**Density and volume per atom for crystals of four elements**

Calculated values of density and volume per atom for 14 crystals of four elements follow. Method: PET-OMat-S. Program: UPET.

\begin{tabular}{lrrr}
\hline
crystal & structure & density (g/cm³) & volume per atom (Å³) \\
\hline
Li2Mn3NiO8 & R-3m & 4.248 & 10.2 \\
Ta2CrWN4 & Pmm2 & 13.299 & 10.2 \\
Ti2TaNbCo8 & R3m & 9.359 & 12.4 \\
Zr3InCN3 & P4/mmm & 7.301 & 12.6 \\
K2NaAlF6 & Fm-3m & 2.858 & 14.1 \\
CdHg2C3N6 & C2/m & 6.077 & 14.4 \\
V4Co4SiSn3 & P-43m & 7.360 & 15.5 \\
Ta3Nb3P5C & R32 & 7.368 & 18.6 \\
ScAlGa2S6 & R3 & 3.491 & 19.2 \\
Na2Al2SiGe & P4mm & 2.602 & 21.3 \\
NiPtRh2Pb8 & P422 & 12.647 & 23.2 \\
Ga2In3As2P3 & Imm2 & 4.768 & 25.3 \\
MgCd5Te3S3 & Pm & 4.868 & 30.3 \\
Hg2Pb2SeS3 & P3m1 & 6.355 & 32.4 \\
\hline
\end{tabular}

Of the listed crystals, 3 contain sulfur. Their mean volume per atom is 27.3 Å³, against 16.2 Å³ for the remainder. No clear relation between the density and the volume per atom is seen in this table. Density equals the mean atomic mass divided by the volume per atom. With mass in u and volume in Å³, multiply by 1.6605 to get g/cm³.